# Effective electron masses for a set of crystals that contain gallium

For 11 crystals that contain gallium, the table gives effective electron masses. The values come from r2SCAN+rVV10 calculations that I run in VASP. For the structures, I rely on relaxations done with PBE+D3(BJ) before the present calculations. The mean atomic mass is not a calculated result. It follows from the formula alone.

```
crystal,structure,mean atomic mass (u),electron mass (mₑ)
GaS,P6_3/mmc,50.89,0.583
AlGa2B3N6,P-6,23.57,0.495
GaS,P-6m2,50.89,0.490
GaBPN,P-6m2,31.38,0.245
GaInS2,R3m,62.17,0.184
Ga3InSe3S,P3m1,74.12,0.151
Ga4TeSe3,P3m1,80.43,0.118
GaInSe2,R3m,85.62,0.107
GaIn3TeSe3,P3m1,97.34,0.096
Ga2In2TeSe3,P3m1,91.70,0.089
GaIn5Te2Se4,Cm,101.24,0.087
```

I see a tendency for the effective electron mass to be smaller in crystals whose mean atomic mass is higher. Against this tendency, GaS (P6_3/mmc) has a higher mean atomic mass than GaBPN (50.89 u against 31.38 u) and yet a larger effective electron mass (0.583 mₑ against 0.245 mₑ). The effective electron mass is largest for GaS (P6_3/mmc), at 0.583 mₑ, and smallest for GaIn5Te2Se4, at 0.087 mₑ. The mean effective electron mass is 0.108 mₑ among the crystals that contain selenium (there are 6) and 0.399 mₑ among the others.